Calculations with VASP 6.6.1 at the rev-vdW-DF2 level supply the maximum atomic spin moment, density of states near the Fermi level and substitution energy of the 9 chromium-doped crystals assembled in the table.

| crystal | crystal structure | defect | max. spin moment of an atom (μB) | DOS within 0.4 eV of the Fermi level (states/eV per atom) | substitution energy (eV) |
|---|---|---|---|---|---|
| HfVS4 | P-3m1 | Cr-doped, cell of 24 atoms | 2.6 | 0.40 | 0.86 |
| TaPtSe4 | P-3m1 | Cr-doped, cell of 24 atoms | 2.7 | 0.46 | -0.15 |
| PtSe2 | CdI2 type | Cr-doped, cell of 27 atoms | 2.7 | 0.25 | -0.10 |
| ZrTaTe4 | P-3m1 | Cr-doped, cell of 24 atoms | 2.7 | 0.46 | 0.46 |
| NbSnS4 | P3m1 | Cr-doped, cell of 24 atoms | 2.6 | 0.26 | 1.41 |
| FeI2 | CdI2 type | Cr-doped, cell of 24 atoms | 3.3 | 0.97 | -0.48 |
| PtSnSe4 | P-3m1 | Cr-doped, cell of 24 atoms | 2.7 | 0.24 | -0.46 |
| Pt3Se5S | P3m1 | Cr-doped, cell of 36 atoms | 2.8 | 0.22 | -0.36 |
| NiTe2 | C2/m | Cr-doped, −0.75% biaxial strain in the (10-10) plane, cell of 24 atoms | 2.7 | 0.52 | 0.71 |

At one end of the range of densities of states near the Fermi level stands Cr-doped FeI2 with 0.97 states/eV per atom, at the other Cr-doped Pt3Se5S with 0.22 states/eV per atom. Within this table, the density of states near the Fermi level and the maximum atomic spin moment show no clear relation to each other. The 4 crystals that contain selenium have a mean density of states near the Fermi level of 0.29 states/eV per atom, compared with 0.52 states/eV per atom for the remainder.